Table: mean nearest-neighbour distance, density, density of states near the Fermi level and formation energy of crystals that contain titanium

Using the unnamed code at the r2SCAN level, we calculated the mean nearest-neighbour distance, density, density of states near the Fermi level and formation energy of 11 crystals that contain titanium. The values are listed below.

```
crystal     structure  mean nearest-neighbour distance (Å)  density (g/cm³)  DOS within 0.2 eV of the Fermi level (states/eV per atom)  formation energy (eV/atom)
TiGe3          I4/mmm                                2.697             6.53                                                       0.57                      0.0325
TiWN2            R-3m                                2.119            11.05                                                       0.50                     -0.9372
HfTiVN3          I4mm                                2.068             8.74                                                       0.49                     -1.6453
TiMo7          P4/mmm                                2.724             9.57                                                       0.49                     -0.0926
TiTaSi2Ge2         C2                                2.576             7.91                                                       0.27                     -0.3683
Ti5Nb           P-62m                                2.899             5.25                                                       1.36                      0.0585
ZrTi2WSi4       I-4m2                                2.539             5.94                                                       0.52                     -0.2439
TiRuMo2N4        P3m1                                2.103             8.32                                                       0.41                     -0.5713
Ti2HgN2          P4mm                                2.072             6.53                                                       0.46                     -0.9587
Sr2TiNbO6        I4/m                                2.121             5.47                                                       0.22                     -3.3057
TiTaMo           P3m1                                2.726            10.75                                                       1.00                     -0.0959
```

- Ti5Nb has the highest density of states near the Fermi level in the table, at 1.36 states/eV per atom, whereas the lowest density of states near the Fermi level belongs to Sr2TiNbO6, at 0.22 states/eV per atom.
- On the whole, the density of states near the Fermi level is higher where the formation energy is higher.
- TiTaSi2Ge2 and HfTiVN3 go against this tendency. The formation energy is higher for TiTaSi2Ge2 (-0.3683 eV/atom) than for HfTiVN3 (-1.6453 eV/atom), whereas the density of states near the Fermi level of TiTaSi2Ge2, 0.27 states/eV per atom, is lower than that of HfTiVN3, 0.49 states/eV per atom.